A computational survey of mean nearest-neighbour distance, Debye temperature and Poisson's ratio in crystals with the cubic perovskite structure

We report the mean nearest-neighbour distance, Debye temperature and Poisson's ratio of 8 crystals with the cubic perovskite structure, calculated at the PBEsol level with VASP.

```
crystal  mean nearest-neighbour distance (Å)  elastic Debye temperature (K)  Poisson's ratio
RbGeI3                                 3.144                            158             0.26
SrMoO3                                 2.141                            530             0.32
KMgF3                                  2.157                            551             0.24
CaGeO3                                 2.025                            748             0.23
TiSnO3                                 2.112                            572             0.29
CaTaO3                                 2.159                            424             0.37
SrHfSe3                                2.786                            251             0.30
CsBiO3                                 2.348                            372             0.20
```

A larger mean nearest-neighbour distance is, for the most part, accompanied by a lower Debye temperature. One exception is KMgF3 relative to SrMoO3. The mean nearest-neighbour distance is 2.157 Å for KMgF3 and 2.141 Å for SrMoO3, but the Debye temperature of KMgF3, 551 K, is higher than the 530 K of SrMoO3. The largest mean nearest-neighbour distance in the table belongs to RbGeI3 (3.144 Å), and the smallest to CaGeO3 (2.025 Å).